This section reports the formation energy, net spin moment per atom, minimum optical phonon frequency and maximum zone-centre phonon frequency without LO shift of 10 crystals of space group R3m. The values were calculated with the unnamed code, using PBEsol.

| crystal | formation energy (eV/atom) | net moment per atom (μB) | min. optical phonon at Γ (cm⁻¹) | max. phonon at Γ, no LO shift (cm⁻¹) |
|---|---|---|---|---|
| Cr3PO7 | -1.914 | 0.818 | -114.61 | 1074.7 |
| Fe3PO7 | -1.476 | 1.364 | 49.98 | 1019.9 |
| Mn3PO7 | -1.766 | 1.091 | -63.84 | 1017.2 |
| CdCu3SiSnO8 | -1.202 | 0.214 | 72.02 | 961.6 |
| Ti3CN | -1.238 | 0.048 | 147.20 | 644.6 |
| HfVN2 | -1.190 | 0.285 | 125.55 | 540.5 |
| CrAgS2 | -0.482 | 0.750 | 43.30 | 379.3 |
| NaCoTeO | -0.583 | 0.479 | 97.14 | 367.2 |
| MnInAsSe | -0.158 | 1.246 | 40.99 | 224.6 |
| Mn2TeSe | 0.014 | 2.399 | 36.92 | 223.8 |

The net spin moments per atom range from 0.048 μB for Ti3CN to 2.399 μB for Mn2TeSe. The minimum optical phonon frequencies roughly run against the net spin moments per atom, with the lower minimum optical phonon frequencies found mostly among the crystals of larger net spin moment per atom. A counterexample is Fe3PO7, whose net spin moment per atom (1.364 μB) is larger than that of Cr3PO7 (0.818 μB) but whose minimum optical phonon frequency (49.98 cm⁻¹) is higher than the value for Cr3PO7 (-114.61 cm⁻¹). Separating the 3 crystals that contain manganese from the others gives mean net spin moments per atom of 1.579 μB and 0.565 μB, respectively. A negative entry in the phonon frequency table is to be read as an imaginary frequency, which shows that the structure is unstable in this form. The calculations do not establish that every crystal listed can be made. Some of them are purely hypothetical.